## The surface energy, maximum atomic spin moment and work function of films with (110) faces

This table collects 9 films with (110) faces together with their surface energy, maximum atomic spin moment and work function. The values come from calculations with PBE, run in GPAW.

| crystal | crystal structure | film | surface energy (J/m²) | max. spin moment of an atom (μB) | work function (eV) |
|---|---|---|---|---|---|
| MnZnPd2(110) | Pmmm | 9.0 Å | 1.23 | 3.9 | 4.591 |
| MnO(110) | rock salt | 4.7 Å | 1.05 | 4.2 | 3.388 |
| TiCo(110) | CsCl type | 8.4 Å | 1.84 | 0.7 | 4.088 |
| Fe(110) | fcc | 4.9 Å | 2.29 | 2.8 | 4.004 |
| FeCu3(110) | P4/mmm | 7.2 Å | 1.65 | 2.8 | 4.432 |
| CrAu4(110) | I4/m | 4.6 Å | 0.94 | 3.4 | 5.087 |
| Ni(110) | fcc | 9.9 Å | 2.28 | 0.8 | 4.470 |
| Co(110) | fcc | 6.2 Å | 3.22 | 1.9 | 3.462 |
| Fe2NiRu(110) | P4/mmm | 6.3 Å | 2.09 | 2.9 | 4.854 |

Crystals with a higher surface energy mostly have a smaller maximum atomic spin moment. The trend is not followed by Fe(110) and TiCo(110). The surface energy of Fe(110) is higher (2.29 J/m², against 1.84 J/m² for TiCo(110)), while the maximum atomic spin moment of Fe(110), at 2.8 μB, is larger than the 0.7 μB of TiCo(110). The maximum atomic spin moment runs from 0.7 μB for TiCo(110) up to 4.2 μB for MnO(110).